10 crystals that contain oxygen. Columns: band gap, minimum optical phonon frequency and volume per atom. Values calculated with PBEsol, run in the unnamed code. The mean atomic mass column comes from the formula, not from the calculations.

<table>
<tr><th>crystal</th><th>structure</th><th>band gap (eV)</th><th>mean atomic mass (u)</th><th>min. optical phonon at Γ (cm⁻¹)</th><th>volume per atom (Å³)</th></tr>
<tr><td>Ba3GaO</td><td>Pm-3m</td><td>0.00</td><td>99.5</td><td>13.98</td><td>30.59</td></tr>
<tr><td>Ba6SiGeO2</td><td>P4/mmm</td><td>0.00</td><td>95.7</td><td>14.67</td><td>29.71</td></tr>
<tr><td>Au2Pb3O5F2</td><td>I4/mmm</td><td>0.00</td><td>94.5</td><td>-129.23</td><td>15.36</td></tr>
<tr><td>PbZrO3</td><td>Amm2</td><td>2.59</td><td>69.3</td><td>-70.88</td><td>14.46</td></tr>
<tr><td>Sc2Pb3O5F2</td><td>I4/mmm</td><td>2.36</td><td>69.1</td><td>-106.31</td><td>14.79</td></tr>
<tr><td>CaIr2O6</td><td>P-31m</td><td>0.00</td><td>57.8</td><td>157.11</td><td>12.67</td></tr>
<tr><td>CaTi2SnO6</td><td>P4/mmm</td><td>1.53</td><td>35.1</td><td>-171.36</td><td>11.60</td></tr>
<tr><td>ScNbO4</td><td>I-4m2</td><td>2.09</td><td>33.6</td><td>-43.05</td><td>13.01</td></tr>
<tr><td>Sc2ZnO4</td><td>spinel</td><td>3.01</td><td>31.3</td><td>110.23</td><td>11.73</td></tr>
<tr><td>MgO</td><td>R3m</td><td>3.42</td><td>20.2</td><td>102.24</td><td>11.92</td></tr>
</table>

Where the band gap is larger, the mean atomic mass is mostly lower. PbZrO3 and CaTi2SnO6 go against the trend. Band gap: 2.59 eV and 1.53 eV. Mean atomic mass: 69.3 u and 35.1 u, so the mean atomic mass of PbZrO3 is higher. As usual for PBEsol, the band gaps here are likely smaller than measured. In the table below, a negative phonon frequency stands for an imaginary one. Where such a value appears, the structure is not stable as given. Caveat: some of these crystals exist only on paper, and calculations of this kind do not show which of them can be made.